We start from a table of 8 single layers. For each one it gives the maximum atomic spin moment and work function, as calculated with r2SCAN in GPAW.

| crystal | max. spin moment of an atom (μB) | work function (eV) |
|---|---|---|
| VSe2 | 1.30 | 5.35 |
| HfVSe2S2 | 1.30 | 6.00 |
| TiBr3 | 0.80 | 5.24 |
| VCl3 | 1.83 | 6.44 |
| HfVTe2S2 | 1.48 | 5.40 |
| FeCl2 | 3.53 | 5.36 |
| FeBr2 | 3.50 | 5.19 |
| HfVTeSeS2 | 1.43 | 5.63 |

Of the crystals in the table, FeCl2 has the largest maximum atomic spin moment, 3.53 μB, and TiBr3 the smallest, 0.80 μB. For this set, the maximum atomic spin moment and the work function appear to be unrelated. A mean maximum atomic spin moment of 1.47 μB is found for the 5 crystals that contain vanadium, and one of 2.61 μB for the rest.